# Gallium-doped crystals that contain nitrogen: calculated maximum atomic spin moment and maximum gap near the Fermi level

We used Quantum ESPRESSO with PBEsol to calculate the maximum atomic spin moment and maximum gap near the Fermi level of 13 gallium-doped crystals that contain nitrogen, and the table summarizes what came out.

```
crystal     crystal structure                                                             defect  max. spin moment of an atom (μB)  max. gap near the Fermi level (eV)
Ge2SiN4                    Cc                                         Ga-doped, cell of 28 atoms                             0.086                                 2.5
Si4GeSnN8                  P1                                         Ga-doped, cell of 28 atoms                             0.116                                 2.4
Mg3MoN4                Pmn2_1                                         Ga-doped, cell of 32 atoms                             0.098                                 2.9
SiGeSnN4                   Cc                                         Ga-doped, cell of 28 atoms                             0.111                                 1.7
SiGe5N8                 F-43m                                         Ga-doped, cell of 28 atoms                             0.094                                 1.9
CsCSN                    Pnma                                         Ga-doped, cell of 32 atoms                             0.548                                 2.2
Mg2SiSnN4                 I-4  Ga-doped, +3% biaxial strain in the (001) plane, cell of 32 atoms                             0.074                                 2.0
Ge3N4                   I-43d                                         Ga-doped, cell of 28 atoms                             0.068                                 1.8
ZnN2O6                   Pa-3                                         Ga-doped, cell of 36 atoms                             0.048                                 3.2
Ge2SnN4                   R3m                                         Ga-doped, cell of 28 atoms                             0.085                                 1.3
KLiSnN2                 P-4m2                                         Ga-doped, cell of 30 atoms                             0.133                                 0.5
Mg2SiGeN4                P2_1                                         Ga-doped, cell of 32 atoms                             0.135                                 3.1
Si3Ge2SnN8                 C2                                         Ga-doped, cell of 28 atoms                             0.141                                 2.1
```

Across the table, the maximum gap near the Fermi level ranges from 0.5 eV for Ga-doped KLiSnN2 to 3.2 eV for Ga-doped ZnN2O6. Within this table, the maximum atomic spin moment and the maximum gap near the Fermi level show no clear relation to each other.